# Shear modulus and elastic constant C44 across a set of crystals of three elements

The table lists 11 crystals of three elements together with their shear modulus and elastic constant C44, as calculated with PET-OMat-S in UPET. The mean atomic mass in the table follows from the formula alone, so no calculation was needed for it.

\begin{tabular}{lrrrr}
\hline
crystal & structure & mean atomic mass (u) & shear modulus (GPa) & C44 (GPa) \\
\hline
InTlTe2 & I4/mcm & 143.6 & 7.73 & 6 \\
LiAgSe & half-Heusler & 64.6 & 9.65 & 11 \\
LiGa2Ir & Heusler & 84.7 & 36.28 & 80 \\
ZnSnO3 & R-3 & 46.4 & 35.08 & 19 \\
Mg3NCl3 & Pm-3m & 27.6 & 50.67 & 51 \\
OsTcO6 & P4/mmm & 47.9 & 119.12 & 69 \\
SrCaO2 & P4/mmm & 39.9 & 62.44 & 62 \\
V3MoC2 & P-3m1 & 45.5 & 96.50 & 69 \\
Fe2PdPt5 & I4/mmm & 149.2 & 79.30 & 103 \\
Zn3HgSe4 & P-4m2 & 89.1 & 23.27 & 32 \\
Mn2PdIr & P4/mmm & 102.1 & 61.97 & 92 \\
\hline
\end{tabular}

None of the other crystals reaches the elastic constant C44 of Fe2PdPt5, which is 103 GPa, and none goes below that of InTlTe2, which is 6 GPa. Where the elastic constant C44 is higher, the shear modulus is usually higher too. Compare LiGa2Ir with SrCaO2. The elastic constant C44 is higher for LiGa2Ir (80 GPa against 62 GPa), but the shear modulus of LiGa2Ir is lower (36.28 GPa against 62.44 GPa).